Crystals that contain selenium compared by volume per atom and density

Calculations with rVV10 in the unnamed code gave the volume per atom and density of the 7 crystals that contain selenium in this table. The mean atomic mass needs no calculation of the crystal. The formula gives it.

| crystal | volume per atom (Å³) | density (g/cm³) | mean atomic mass (u) |
|---|---|---|---|
| W2Sn2TeSe3S4 (P3m1) | 22.969 | 6.6 | 91 |
| Bi3SbSe4S2 (Pm) | 28.463 | 6.6 | 113 |
| Hf2SeS3 (P3m1) | 23.458 | 6.3 | 89 |
| V2Se (P4/nmm) | 16.404 | 6.1 | 60 |
| Hf2TiSe4S2 (C2/m) | 23.777 | 6.1 | 87 |
| InSbTe2Se (R3m) | 31.330 | 6.1 | 114 |
| TeSe (P2) | 31.234 | 5.5 | 103 |

InSbTe2Se has the largest volume per atom in the table, 31.330 Å³. V2Se has the smallest volume per atom, 16.404 Å³. Where the mean atomic mass is higher, the volume per atom tends to be larger as well.

The tendency does not hold for W2Sn2TeSe3S4 against Hf2TiSe4S2. With a mean atomic mass of 91 u against 87 u, W2Sn2TeSe3S4 still has a volume per atom of 22.969 Å³, which is smaller than the 23.777 Å³ of Hf2TiSe4S2. For the 3 crystals that contain tellurium, the mean volume per atom is 28.511 Å³. For the rest it is 23.026 Å³.

Calculations of this kind do not establish that all these crystals can be made, and some are known only on paper.